### Worked example: longitudinal speed of sound and Young's modulus of crystals that contain antimony

The table lists the longitudinal speed of sound and Young's modulus of 11 crystals that contain antimony. All values were calculated with MACE-MPA-0+D3(BJ) in MACE 0.3.16.

| crystal | longitudinal speed of sound (km/s) | Young's modulus (GPa) |
|---|---|---|
| InSb (zinc blende) | 3.454 | 45 |
| AlGaIn3Sb5 (R3m) | 3.696 | 52 |
| K3Na3Sb2O8 (P2) | 4.710 | 55 |
| In3SbP2 (Cc) | 4.210 | 61 |
| CaMg2Sb2 (P-3m1) | 4.463 | 67 |
| GaAlSb2 (P3m1) | 4.336 | 68 |
| Al2GaBSb4 (Pm) | 4.572 | 71 |
| Al3GaSbAs3 (R3m) | 5.222 | 82 |
| Al4Ga2Sb3AsP2 (P1) | 5.258 | 86 |
| CaSbAsO6 (P312) | 6.436 | 158 |
| Sr2InSbO6 (P4/mmm) | 5.946 | 170 |

The Young's modulus ranges from 45 GPa for InSb to 170 GPa for Sr2InSbO6. There is a trend. A higher Young's modulus tends to go with a higher longitudinal speed of sound. Not every pair follows the trend. Take GaAlSb2 and K3Na3Sb2O8, with a Young's modulus of 68 GPa and 55 GPa. The longitudinal speed of sound values are 4.336 km/s and 4.710 km/s. So the longitudinal speed of sound of GaAlSb2 is lower, against the trend. Split the table in two. The 3 crystals that contain oxygen have a mean Young's modulus of 128 GPa. The rest have 66 GPa.